# Calculated elastic constant C44, Poisson's ratio, elastic constant C12 and effective hole mass across crystals that contain lead

For 9 crystals that contain lead, the table gives the elastic constant C44, Poisson's ratio, elastic constant C12 and effective hole mass that GPAW 26.7.0 yields at the LDA level.

| crystal | C44 (GPa) | Poisson's ratio | C12 (GPa) | hole mass (mₑ) |
|---|---|---|---|---|
| PbTe (rock salt) | 16.03 | 0.2473 | 4.22 | 0.08 |
| RbPbI3 (cubic perovskite) | 2.88 | 0.3306 | 4.79 | 0.08 |
| CsPbI3 (cubic perovskite) | 3.56 | 0.3207 | 5.20 | 0.08 |
| CsPbBr3 (cubic perovskite) | 3.83 | 0.3332 | 7.18 | 0.10 |
| CsPbCl3 (cubic perovskite) | 4.33 | 0.3375 | 8.93 | 0.14 |
| PbTiO3 (cubic perovskite) | 103.31 | 0.2826 | 134.67 | 0.40 |
| HfPdPb (half-Heusler) | 64.58 | 0.3181 | 105.96 | 0.43 |
| Ca2ZrPbO6 (P4/mmm) | 51.03 | 0.3063 | 151.58 | 0.75 |
| Sr2ZrPbO6 (P4/mmm) | 64.57 | 0.2826 | 135.10 | 0.81 |

In CsPbCl3 0.14 mₑ, CsPbBr3 0.10 mₑ, CsPbI3 0.08 mₑ, each step down the group lowers the effective hole mass. Crystals with a higher elastic constant C12 mostly have a larger effective hole mass as well.

PbTiO3 and HfPdPb run against this tendency: PbTiO3 has the higher elastic constant C12 of the two (134.67 GPa against 105.96 GPa), yet its effective hole mass, 0.40 mₑ, is smaller than that of HfPdPb, 0.43 mₑ. The elastic constant C12 barely separates PbTiO3 (134.67 GPa) from Sr2ZrPbO6 (135.10 GPa), yet their effective hole mass differs clearly, at 0.40 mₑ and 0.81 mₑ.